# Calculated maximum zone-centre phonon frequency without LO shift, bulk modulus and longitudinal speed of sound for crystals that contain sulfur

For 18 crystals that contain sulfur, the maximum zone-centre phonon frequency without LO shift, bulk modulus and longitudinal speed of sound given here come from PBEsol calculations run in VASP.

| crystal | max. phonon at Γ, no LO shift (cm⁻¹) | bulk modulus (GPa) | longitudinal speed of sound (km/s) |
|---|---|---|---|
| Li3NbTe3S (R3m) | 454.7 | 10 | 2.14 |
| AlGaS5 (I-4) | 466.8 | 31 | 4.75 |
| Ba5Se4S (Immm) | 191.5 | 41 | 3.81 |
| Zn3SnSe2S2 (Cmm2) | 332.1 | 49 | 3.86 |
| GeS (R3m) | 159.6 | 53 | 4.81 |
| ScCuTeS (Pmm2) | 399.9 | 59 | 4.50 |
| Be3Cd3Se5S (P3m1) | 593.9 | 62 | 4.29 |
| Zn2Cd2SeS3 (P3m1) | 331.4 | 64 | 4.42 |
| InAuS2 (R-3m) | 419.9 | 66 | 3.60 |
| Ga2CuSbS2 (I-4m2) | 316.5 | 69 | 4.68 |
| Zn3CdSeS3 (Pm) | 329.6 | 70 | 4.74 |
| Zn3Be2Se4S (I-4m2) | 540.9 | 73 | 5.05 |
| MgS (rock salt) | 244.8 | 79 | 7.52 |
| Mg2ZnCdS4 (R-3m) | 372.8 | 84 | 5.83 |
| Be2SeS (I-42d) | 635.9 | 88 | 6.95 |
| PtSnS4 (P2/m) | 372.2 | 93 | 4.52 |
| NiAsS (P2_13) | 329.1 | 130 | 5.95 |
| HfSiS (P4/nmm) | 376.1 | 149 | 5.93 |

MgS has the highest longitudinal speed of sound in the table (7.52 km/s), and Li3NbTe3S has the lowest longitudinal speed of sound (2.14 km/s). Crystals with a higher bulk modulus mostly have a higher longitudinal speed of sound as well, though not without exception. InAuS2 and AlGaS5 go against this tendency: InAuS2 has the higher bulk modulus (66 GPa against 31 GPa), yet its longitudinal speed of sound is lower (3.60 km/s against 4.75 km/s).